Results for films with (001) faces that contain tin: work function and surface energy

Calculations with PBEsol in VASP yield the work function and surface energy of 10 films with (001) faces that contain tin, which the table collects.

| crystal | crystal structure | film | work function (eV) | surface energy (J/m²) |
|---|---|---|---|---|
| ZnSnSb2(001) | P-4m2 | 4.7 Å | 4.662 | 0.229 |
| Cu2AuSn(001) | Cmcm | 4.4 Å | 4.563 | 0.971 |
| PtSnS(001) | P2_13 | 12.2 Å | 4.549 | 1.100 |
| Ni3Ag2Sn2(001) | C2/m | 5.0 Å | 4.478 | 1.290 |
| Ni3Sn2Sb2(001) | C2/m | 15.3 Å | 4.467 | 0.874 |
| SnAs(001) | rock salt | 17.2 Å | 4.368 | 0.454 |
| IrSn4(001) | Ccce | 9.5 Å | 4.304 | 1.079 |
| Ni3Sn2Bi2(001) | C2/m | 10.4 Å | 4.244 | 0.744 |
| AuSn2(001) | Pbca | 5.9 Å | 4.158 | 0.478 |
| AuSn4(001) | Ccce | 6.5 Å | 4.099 | 0.571 |

No crystal here exceeds Ni3Ag2Sn2(001) in surface energy, and none falls below ZnSnSb2(001). The surface energy does not follow the work function in any recognisable way within this table.